# Volume per atom, density and band gap of crystals of space group Cm

Listed below are the volume per atom, density and band gap of 12 crystals of space group Cm, as calculated with PBE in VASP.

| crystal | volume per atom (Å³) | density (g/cm³) | band gap (eV) |
|---|---|---|---|
| Hf2Ta3CrC6 | 11.34 | 12.5 | 0.000 |
| AlInTl4Sb6 | 36.99 | 6.3 | 0.000 |
| ZnCd2Te2S | 30.28 | 5.3 | 0.611 |
| In5Sb2As2P | 31.53 | 5.3 | 0.000 |
| AlGaIn2Se6 | 25.38 | 5.2 | 0.502 |
| AlGa5Sb5N | 26.49 | 5.2 | 0.000 |
| Al4Ga3As6P | 23.21 | 4.1 | 1.173 |
| Si5Ge2C3 | 14.04 | 3.8 | 0.000 |
| Mg4Te3Se | 32.42 | 3.6 | 2.005 |
| Al8As7P | 23.19 | 3.5 | 1.478 |
| AlGa2P3 | 20.87 | 3.4 | 1.460 |
| NaAgN2O4 | 15.18 | 3.0 | 1.818 |

In most cases, the crystal with the higher density has the smaller band gap. This does not hold for ZnCd2Te2S and Si5Ge2C3. The density of ZnCd2Te2S is higher (5.3 g/cm³ against 3.8 g/cm³), but its band gap of 0.611 eV is larger than the 0.000 eV of Si5Ge2C3. Compare Mg4Te3Se with AlGa2P3 as well: with 3.6 g/cm³ against 3.4 g/cm³, Mg4Te3Se has the higher density, but with 2.005 eV against 1.460 eV, its band gap is larger. Hf2Ta3CrC6 has the highest density of all entries (12.5 g/cm³), while NaAgN2O4 has the lowest (3.0 g/cm³).